Computed shear modulus, elastic constant C11 and mean nearest-neighbour distance of crystals with the rock-salt structure

Gathered in the table are 11 crystals with the rock-salt structure, together with their shear modulus, elastic constant C11 and mean nearest-neighbour distance as calculated with MACE using MACE-MPA-0.

| crystal | shear modulus (GPa) | C11 (GPa) | mean nearest-neighbour distance (Å) |
|---|---|---|---|
| VN | 94.00 | 496.6 | 2.0348 |
| TaSi | 102.94 | 440.4 | 2.5366 |
| SiC | 204.28 | 426.3 | 2.0446 |
| ScC | 51.30 | 264.0 | 2.3418 |
| GeC | 98.15 | 259.9 | 2.2270 |
| GaAs | 35.42 | 156.1 | 2.6663 |
| AlAs | 38.17 | 152.7 | 2.6378 |
| NdTe | 19.23 | 146.0 | 3.1788 |
| InAs | 26.87 | 123.1 | 2.8600 |
| InSb | 18.09 | 104.1 | 3.0578 |
| BaS | 25.58 | 89.9 | 3.2317 |

- Taken together, the entries show the elastic constant C11 falling as the mean nearest-neighbour distance grows in most cases, so that a larger mean nearest-neighbour distance mostly goes with a lower elastic constant C11.
- A counterexample is provided by TaSi, whose mean nearest-neighbour distance is larger than that of GeC (2.5366 Å against 2.2270 Å) while its elastic constant C11 is higher (440.4 GPa against 259.9 GPa).
- Descending a group in the series AlAs 2.6378 Å, GaAs 2.6663 Å, InAs 2.8600 Å, with all other elements fixed, one finds the mean nearest-neighbour distance increasing steadily.